This page collects calculated outward shift of the neighbours and maximum shift of a host atom for 9 point defects in crystals that contain palladium. The calculations used r2SCAN in the unnamed plane-wave code.

| crystal | crystal structure | defect | mean outward shift of neighbours (Å) | max. shift of a host atom (Å) |
|---|---|---|---|---|
| CuPd7 | Fm-3m | Cu vacancy, cell of 31 atoms | −0.013 | 0.01 |
| ScPd6Sb | P4/mmm | Sc vacancy, cell of 31 atoms | −0.007 | 0.04 |
| NiCuPd4Sn2 | Pmmm | Pd-on-Sn antisite, cell of 32 atoms | −0.007 | 0.06 |
| MnPd2 | Pnma | Mn-on-Pd antisite (site 1 of 2), cell of 24 atoms | −0.003 | 0.12 |
| TlPd3 | I4/mmm | Tl-on-Pd antisite (site 3 of 3), cell of 32 atoms | 0.039 | 0.15 |
| Ga5Pd | I4/mcm | Ga vacancy (10-fold site), cell of 47 atoms | −0.127 | 0.18 |
| LuPd3 | Cu3Au type | Lu-on-Pd antisite, cell of 32 atoms | 0.046 | 0.20 |
| Ni7PdSi4Ge4 | Pm | Pd-on-Ge antisite (next to 6 Ni and 2 Si), cell of 32 atoms | 0.078 | 0.22 |
| TiPdGe | P-62m | Ge vacancy (next to 3 Pd and 6 Ti), cell of 26 atoms | −0.057 | 0.65 |

The outward shift of the neighbours does not follow the maximum shift of a host atom in any obvious way. The largest maximum shift of a host atom in the table belongs to the Ge vacancy in TiPdGe, at 0.65 Å. The smallest belongs to the Cu vacancy in CuPd7, at 0.01 Å.